### Volume per atom and density across elemental crystals

For 8 elemental crystals, the table gives the volume per atom and density as PBE+D3(BJ) calculations in the unnamed plane-wave code yield them.

| crystal | volume per atom (Å³) | density (g/cm³) |
|---|---|---|
| Se (P2_1/c) | 28.27 | 4.64 |
| Rb (fcc) | 86.23 | 1.65 |
| Te (Fmmm) | 32.95 | 6.43 |
| Zn (fcc) | 14.24 | 7.62 |
| Fe (P6_3/mmc) | 11.70 | 7.93 |
| Ru (fcc) | 13.50 | 12.43 |
| W (Pm-3n) | 16.01 | 19.07 |
| Cd (P6_3/mmc) | 21.29 | 8.77 |

The volume per atom ranges from 11.70 Å³ for Fe to 86.23 Å³ for Rb. On the whole, the density falls as the volume per atom rises: where the volume per atom is larger, the density is mostly lower. W and Fe run against this trend: W has the larger volume per atom (16.01 Å³ against 11.70 Å³), yet its density is higher, 19.07 g/cm³ against 7.93 g/cm³. The mean atomic mass explains why W is denser than Fe although its atoms take up more room: 184 u for W, against 56 u for Fe. A further exception involves Cd and Zn. The volume per atom of Cd is larger than that of Zn (21.29 Å³ versus 14.24 Å³), but the density of Cd, at 8.77 g/cm³, is higher than the 7.62 g/cm³ of Zn. The higher density of Cd compared with Zn comes from heavier atoms: its mean atomic mass is 112 u, against 65 u. This outweighs its larger volume per atom.